Films with (110) faces and their calculated work function, surface energy and density of states near the Fermi level

We list 12 films with (110) faces in the table below. Each row shows the work function, surface energy and density of states near the Fermi level of one crystal. These values were computed with LDA in GPAW.

| crystal | crystal structure | film | work function (eV) | surface energy (J/m²) | DOS within 0.2 eV of the Fermi level (states/eV per atom) |
|---|---|---|---|---|---|
| TiRu(110) | CsCl type | 6.4 Å | 4.9 | 3.0 | 0.7 |
| NbAlRu2(110) | Heusler | 6.4 Å | 4.8 | 2.9 | 0.8 |
| Hf2Cu(110) | I4/mmm | 4.4 Å | 4.2 | 2.1 | 1.3 |
| VN(110) | zinc blende | 4.6 Å | 4.6 | 2.0 | 0.9 |
| MnGa(110) | P4/mmm | 11.3 Å | 4.7 | 1.9 | 0.6 |
| TaNbWC3(110) | I4mm | 4.4 Å | 4.0 | 1.8 | 0.4 |
| HfTiN2(110) | P4/mmm | 8.7 Å | 2.6 | 1.8 | 0.4 |
| WAs(110) | I4_1md | 5.9 Å | 4.7 | 1.6 | 0.6 |
| CoNiSiSn(110) | P4mm | 9.1 Å | 4.8 | 1.1 | 0.7 |
| AlAu2(110) | I4/mmm | 4.7 Å | 5.1 | 1.0 | 0.4 |
| InIrBi(110) | half-Heusler | 4.6 Å | 4.6 | 0.9 | 0.6 |
| CoOsSb4(110) | P2/m | 5.6 Å | 4.4 | 0.7 | 0.4 |

Among these crystals, the work function is largest for AlAu2(110) (5.1 eV). It is smallest for HfTiN2(110) (2.6 eV). In this table, the density of states near the Fermi level and the work function show no clear relation.